# Density of states near the Fermi level, surface energy and band gap of films that contain indium

We tabulate the density of states near the Fermi level, surface energy and band gap for 10 films that contain indium. Every entry was calculated. The method is PBE, and the program is Quantum ESPRESSO.

| crystal | crystal structure | film | DOS within 0.2 eV of the Fermi level (states/eV per atom) | surface energy (J/m²) | band gap (eV) |
|---|---|---|---|---|---|
| NaIn(001) | Fd-3m | 7.4 Å | 0.6 | 0.43 | 0.0 |
| InAg(11-20) | P3m1 | 8.2 Å | 0.3 | 0.39 | 0.0 |
| GaInSe2(110) | P4/mmm | 5.8 Å | 0.4 | 0.13 | 0.0 |
| In2Au(100) | P4/nmm | 5.3 Å | 0.4 | 0.49 | 0.0 |
| In4CuAg(100) | I422 | 6.9 Å | 0.4 | 0.47 | 0.0 |
| MnInNi2(110) | Heusler | 8.6 Å | 0.6 | 1.30 | 0.0 |
| Al3In(100) | I4/mmm | 6.3 Å | 0.5 | 0.62 | 0.0 |
| In2B(001) | Pnnm | 3.8 Å | 0.5 | 0.52 | 0.0 |
| ScNbInC(10-10) | P6_3mc | 14.1 Å | 0.6 | 2.06 | 0.0 |
| MgIn(110) | P4/mmm | 9.3 Å | 0.5 | 0.53 | 0.0 |

ScNbInC(10-10) has the highest surface energy in the table, at 2.06 J/m². GaInSe2(110) has the lowest, at 0.13 J/m². The density of states near the Fermi level mostly grows with the surface energy. A few crystals may break this pattern. Compare Al3In(100) with NaIn(001). The surface energy is higher for Al3In(100), at 0.62 J/m² against 0.43 J/m². The density of states near the Fermi level of Al3In(100), 0.5 states/eV per atom, is nevertheless lower than that of NaIn(001), 0.6 states/eV per atom.